For 14 crystals of space group P-62m, UPET calculations at the PET-OMat-S level give the density, volume per atom and formation energy shown below. Mean atomic masses are fixed by the formulas and need no calculation.

| crystal | density (g/cm³) | mean atomic mass (u) | volume per atom (Å³) | formation energy (eV/atom) |
|---|---|---|---|---|
| Pd3Pt3Si2Ge | 12.57 | 115 | 15.2 | -0.62 |
| HfRuP | 11.42 | 104 | 15.1 | -1.07 |
| Ta3NbW2C6 | 13.23 | 90 | 11.2 | -0.22 |
| AlRu5 | 10.64 | 89 | 13.8 | -0.07 |
| SrAs | 4.28 | 81 | 31.5 | -1.06 |
| ZrRuP | 8.05 | 74 | 15.3 | -1.12 |
| NbCrGe | 8.07 | 73 | 14.9 | -0.28 |
| Zr3Ti3SiGe2 | 6.04 | 66 | 18.1 | -0.77 |
| NiPdP | 8.56 | 65 | 12.7 | -0.48 |
| VPdSi | 7.17 | 62 | 14.3 | -0.48 |
| Ba2NaLiP2 | 3.67 | 61 | 27.6 | -0.82 |
| TiRuP | 7.22 | 60 | 13.8 | -1.02 |
| Mg10InPb | 3.32 | 47 | 23.5 | -0.03 |
| NaS | 1.99 | 28 | 22.9 | -0.84 |

Volume per atom ranges from 11.2 Å³ for Ta3NbW2C6 to 31.5 Å³ for SrAs. By and large, the crystals with the larger volume per atom are those with the lower density.

Pd3Pt3Si2Ge and TiRuP break the pattern. The volume per atom of Pd3Pt3Si2Ge is larger (15.2 Å³ against 13.8 Å³), but its density is higher (12.57 g/cm³ against 7.22 g/cm³). Although Pd3Pt3Si2Ge has the larger volume per atom, it is denser than TiRuP. Its atoms are heavier on average, at 115 u compared with 60 u, and since density is mean atomic mass over volume per atom, this decides it. In the series TiRuP 13.8 Å³, ZrRuP 15.3 Å³, HfRuP 15.1 Å³, one element moves down its group, but the volume per atom neither rises nor falls all the way. With almost equal volumes per atom, 15.2 Å³ and 15.3 Å³, Pd3Pt3Si2Ge and ZrRuP still differ clearly in density: 12.57 g/cm³ against 8.05 g/cm³.